The table lists the calculated density and volume per atom of 7 crystals that contain caesium, obtained with PET-MAD-S 1.6 in UPET 0.3.1. Mean atomic mass is fixed by the formula and needs no calculation.

| crystal | density (g/cm³) | volume per atom (Å³) | mean atomic mass (u) |
|---|---|---|---|
| Cs2Te (antifluorite) | 3.7 | 59.30 | 131.1 |
| CsPH2O4 (P2_1/m) | 3.3 | 14.52 | 28.7 |
| Cs4CuRhC4 (P-3m1) | 4.4 | 28.36 | 74.6 |
| CsLiNb2Se6 (R32) | 5.2 | 25.41 | 79.9 |
| CsYHgSe3 (Cmcm) | 5.7 | 32.10 | 109.9 |
| CsY2CuS4 (Cmcm) | 4.3 | 24.35 | 62.8 |
| Cs2NaInI6 (P4/mmm) | 4.3 | 44.68 | 116.5 |

In most cases the mean atomic mass is higher where the volume per atom is larger. The tendency does not hold for Cs4CuRhC4 and CsLiNb2Se6: the volume per atom of Cs4CuRhC4 is larger (28.36 Å³ against 25.41 Å³), while its mean atomic mass is lower (74.6 u against 79.9 u).